Calculated gap between filled and empty levels, distance to the site's neighbours and change in volume per atom of 8 point defects in crystals that contain hafnium (r2SCAN, the unnamed code).

| crystal | crystal structure | defect | gap between filled and empty levels (eV) | mean distance to neighbours (Å) | change in volume (%) |
|---|---|---|---|---|---|
| HfSiO4 | I4_1/amd | W-doped, cell of 48 atoms | 1.3 | 1.8688 | 2.31 |
| ZrHfTi2O8 | Cm | V-doped, cell of 36 atoms | 0.9 | 1.9469 | −0.30 |
| HfSi5C6 | Pm | B-doped, cell of 24 atoms | 0.0 | 1.9921 | 1.96 |
| HfO2 | P2_1/c | Na-doped, cell of 24 atoms | 0.7 | 2.3135 | 2.07 |
| Zr2HfTiO8 | I-42m | P-doped, cell of 24 atoms | 0.3 | 2.3744 | 9.10 |
| Hf3N4 | I-43d | Te-doped, cell of 56 atoms | 1.4 | 2.3967 | 0.98 |
| HfNb3O6 | R-3 | Br-doped, cell of 40 atoms | 0.3 | 2.6531 | 2.06 |
| HfTe2 | Fd-3m | In-doped, cell of 48 atoms | 0.0 | 2.9923 | 0.69 |

These entries show no clear dependence of the change in volume per atom on the distance to the site's neighbours. P-doped Zr2HfTiO8 has the largest change in volume per atom (9.10 %), V-doped ZrHfTi2O8 the smallest change in volume per atom (−0.30 %). For P-doped Zr2HfTiO8 the distance to the site's neighbours is 2.3744 Å and the change in volume per atom 9.10 %, for Te-doped Hf3N4 they are 2.3967 Å and 0.98 %. Similar distance to the site's neighbours, clearly different change in volume per atom.